This table holds calculated volume per atom, lattice parameter c and density for 6 crystals of space group P6_222. The method is PET-OMat-S+D3(BJ), the program UPET. The mean atomic mass follows directly from each formula.

| crystal | volume per atom (Å³) | c (Å) | density (g/cm³) | mean atomic mass (u) |
|---|---|---|---|---|
| SiSe2 | 31.5 | 7.35 | 3.269 | 62.0 |
| SnO2 | 22.8 | 6.63 | 3.666 | 50.2 |
| GeO2 | 16.6 | 5.94 | 3.499 | 34.9 |
| SiO2 | 13.8 | 5.58 | 2.402 | 20.0 |
| MoSi2 | 13.1 | 6.50 | 6.441 | 50.7 |
| CrSi2 | 11.5 | 6.28 | 5.227 | 36.1 |

The lattice parameter c ranges from 5.58 Å for SiO2 to 7.35 Å for SiSe2. Crystals with a larger lattice parameter c mostly have a higher mean atomic mass as well. One exception is SnO2. Its lattice parameter c is larger than that of MoSi2, 6.63 Å against 6.50 Å, but its mean atomic mass is lower, 50.2 u against 50.7 u. Averaged over the 3 crystals that contain oxygen, the lattice parameter c is 6.05 Å, against 6.71 Å for the others.